# Calculated change in volume per atom and distance to the site's neighbours of point defects in crystals that contain silicon

I ran PBE calculations in VASP for 8 point defects in crystals that contain silicon, and the table below gives the change in volume per atom and distance to the site's neighbours that came out of them.

```json
[
  {"crystal": "Co2PdPtSi2", "crystal structure": "P-4m2", "defect": "12.5% Cu", "change in volume (%)": 0.782, "mean distance to neighbours (Å)": 2.3726},
  {"crystal": "Ti2Si3C5", "crystal structure": "P3m1", "defect": "16.7% Nb", "change in volume (%)": 0.616, "mean distance to neighbours (Å)": 2.0362},
  {"crystal": "Si2GeC", "crystal structure": "Cm", "defect": "Bi-doped, cell of 32 atoms", "change in volume (%)": 1.325, "mean distance to neighbours (Å)": 2.7110},
  {"crystal": "Ni3PtSi4", "crystal structure": "P4mm", "defect": "8.33% Co", "change in volume (%)": -0.418, "mean distance to neighbours (Å)": 2.5170},
  {"crystal": "SiGe4", "crystal structure": "I-4m2", "defect": "6.25% Al", "change in volume (%)": 0.519, "mean distance to neighbours (Å)": 2.4719},
  {"crystal": "HfTiSi2C4", "crystal structure": "P3m1", "defect": "Ga-doped, cell of 32 atoms", "change in volume (%)": 1.263, "mean distance to neighbours (Å)": 2.0876},
  {"crystal": "YCo4Si", "crystal structure": "P-6m2", "defect": "25% Bi", "change in volume (%)": 4.637, "mean distance to neighbours (Å)": 2.5823},
  {"crystal": "SrAuSi3", "crystal structure": "I4mm", "defect": "Zn-doped, cell of 25 atoms", "change in volume (%)": -0.249, "mean distance to neighbours (Å)": 2.5439}
]
```

The distance to the site's neighbours and the change in volume per atom do not seem to be connected in any obvious way here. The largest change in volume per atom belongs to YCo4Si with 25% Bi and the smallest change in volume per atom belongs to Ni3PtSi4 with 8.33% Co, with values of 4.637 % and -0.418 %.